Each row of the table is one of 11 crystals that contain tin, and the columns give the elastic constant C33, shear modulus and elastic constant C13. These values were obtained by calculation with PBEsol in CP2K.

| crystal | C33 (GPa) | shear modulus (GPa) | C13 (GPa) |
|---|---|---|---|
| CdSnO3 (R-3) | 161 | 43 | 84 |
| Ba2TaSnO6 (P4/mmm) | 183 | 80 | 56 |
| GeSnPCl (R3m) | 66 | 24 | 35 |
| AuPd2Sn (P4/mmm) | 192 | 38 | 145 |
| SnPb4Se5 (I4/mmm) | 133 | 29 | 11 |
| Si7Sn (P-4m2) | 134 | 52 | 55 |
| SiSn3 (P-4m2) | 70 | 26 | 31 |
| Ge2SnPb (P-4m2) | 61 | 22 | 31 |
| SnTe (R3m) | 66 | 29 | 33 |
| CaSnO3 (R-3) | 164 | 57 | 69 |
| Ge4SnTe2S3 (R3m) | 53 | 23 | 29 |

The highest elastic constant C33 belongs to AuPd2Sn (192 GPa), the lowest to Ge4SnTe2S3 (53 GPa). Sort the rows by shear modulus and the elastic constant C33 mostly climbs along with it, so a higher shear modulus usually means a higher elastic constant C33.

Si7Sn and AuPd2Sn run against this tendency. Si7Sn has the higher shear modulus of the two (52 GPa and 38 GPa), while its elastic constant C33 is lower (134 GPa and 192 GPa). A mean elastic constant C33 of 60 GPa for the 3 crystals that contain germanium stands against 138 GPa for all the others.